**Calculated volume per atom and formation energy for crystals that contain silicon**

For 11 crystals that contain silicon we have calculated the volume per atom and formation energy with PET-OMAD-S, using UPET 0.3.1, and the results are collected in the following table.

```json
[
  {"crystal": "GaSi", "structure": "CsCl type", "volume per atom (Å³)": 16.20, "formation energy (eV/atom)": 0.31},
  {"crystal": "Zn2SiSnBi4", "structure": "I-4", "volume per atom (Å³)": 31.99, "formation energy (eV/atom)": 0.18},
  {"crystal": "Ti3TaSi2Ge2", "structure": "Pmmm", "volume per atom (Å³)": 15.21, "formation energy (eV/atom)": -0.48},
  {"crystal": "ZrTi2TaSi4", "structure": "Cmmm", "volume per atom (Å³)": 15.39, "formation energy (eV/atom)": -0.53},
  {"crystal": "Zn2Cu4SiGeS8", "structure": "C2", "volume per atom (Å³)": 17.86, "formation energy (eV/atom)": -0.55},
  {"crystal": "HfTiSi4", "structure": "F222", "volume per atom (Å³)": 14.88, "formation energy (eV/atom)": -0.61},
  {"crystal": "Ti5Si3", "structure": "P6_3/mcm", "volume per atom (Å³)": 15.04, "formation energy (eV/atom)": -0.84},
  {"crystal": "ZrPd2Si2", "structure": "I4/mmm", "volume per atom (Å³)": 15.47, "formation energy (eV/atom)": -0.88},
  {"crystal": "ZrSi2N4", "structure": "Imma", "volume per atom (Å³)": 10.09, "formation energy (eV/atom)": -1.00},
  {"crystal": "Si5GeN8", "structure": "F-43m", "volume per atom (Å³)": 8.53, "formation energy (eV/atom)": -1.03},
  {"crystal": "TiSi2N4", "structure": "Cc", "volume per atom (Å³)": 10.34, "formation energy (eV/atom)": -1.18}
]
```

The volume per atom ranges from 8.53 Å³ for Si5GeN8 up to 31.99 Å³ for Zn2SiSnBi4. On the whole, crystals with a higher formation energy also tend to have a larger volume per atom, although the trend is not without exceptions. The tendency does not hold for Ti3TaSi2Ge2 and Zn2Cu4SiGeS8. With a higher formation energy (-0.48 eV/atom against -0.55 eV/atom), Ti3TaSi2Ge2 still has a smaller volume per atom (15.21 Å³ against 17.86 Å³). We see the same kind of departure in HfTiSi4 and ZrPd2Si2. Of the two, HfTiSi4 has the higher formation energy, with -0.61 eV/atom against -0.88 eV/atom for ZrPd2Si2, and yet the volume per atom of HfTiSi4, 14.88 Å³, is smaller than that of ZrPd2Si2, 15.47 Å³. If we separate out the 3 crystals that contain nitrogen, their mean volume per atom comes to 9.65 Å³, compared with 17.75 Å³ for the others.